# Effective hole mass, formation energy and Young's modulus in crystals that contain strontium

Here we collect the effective hole mass, formation energy and Young's modulus of 10 crystals that contain strontium. The values come from calculations with PBEsol, run in GPAW.

```
crystal	hole mass (mₑ)	formation energy (eV/atom)	Young's modulus (GPa)
Cs5Sr2Sb3 (I4/mmm)	0.6	-0.6059	22.2
SrLi3GaTe4 (P-43m)	0.8	-0.6973	25.9
SrAlGaSe4 (P4/nbm)	0.7	-1.1459	51.4
SrSiAs2 (I-42d)	0.2	-0.6058	52.8
BaSrMo2O8 (I-4)	2.7	-2.5882	75.7
Sr2WMoO8 (I-4)	2.5	-2.6553	87.0
SrCa3O4 (C2/m)	0.8	-2.9445	179.2
SrMgO2 (P4/mmm)	1.0	-2.4309	180.9
Sr2TiPbO6 (P4/mmm)	1.2	-2.4204	209.3
BaSrHfTiO6 (Pmmm)	1.2	-3.2843	265.6
```

The formation energy tends to fall as the Young's modulus rises. When the Young's modulus is higher, the formation energy is mostly lower. Sr2TiPbO6 and Sr2WMoO8 go against this trend. Sr2TiPbO6 has the higher Young's modulus of the two, 209.3 GPa against 87.0 GPa. Yet its formation energy is higher: -2.4204 eV/atom against -2.6553 eV/atom. SrSiAs2 likewise goes against the tendency when set beside SrLi3GaTe4. Its Young's modulus of 52.8 GPa exceeds the 25.9 GPa of SrLi3GaTe4. However, the formation energy of SrSiAs2 is higher: -0.6058 eV/atom, against -0.6973 eV/atom for SrLi3GaTe4. The Young's modulus ranges from 22.2 GPa for Cs5Sr2Sb3 to 265.6 GPa for BaSrHfTiO6.